Computed work function and density of states near the Fermi level for films with (110) faces

The table below holds the work function and density of states near the Fermi level of 7 films with (110) faces, obtained from PBEsol calculations performed in GPAW.

```
crystal       crystal structure                    film  work function (eV)  DOS within 0.2 eV of the Fermi level (states/eV per atom)
CsRb2(110)                    –  8 Å, Rb at the surface               2.256                                                        1.2
Ti(110)                     fcc                   5.7 Å               3.421                                                        1.8
ScAg(110)                     –  7 Å, Sc at the surface               3.614                                                        1.2
Al3In2(110)                   –  7 Å, In at the surface               3.982                                                        0.5
TiMnRh2(110)                  –  8 Å, Ti at the surface               4.611                                                        0.7
ZnCu(110)             CsCl type                   8.2 Å               4.726                                                        0.3
AlNi2Ge(110)                  –  8 Å, Ge at the surface               4.836                                                        0.6
```

Crystals with a larger work function tend to have a lower density of states near the Fermi level. The trend does not hold for Ti(110) and CsRb2(110). Although the work function of Ti(110) is larger (3.421 eV versus 2.256 eV), its density of states near the Fermi level, 1.8 states/eV per atom, is higher than that of CsRb2(110), 1.2 states/eV per atom. The density of states near the Fermi level spans from 0.3 states/eV per atom for ZnCu(110) to 1.8 states/eV per atom for Ti(110).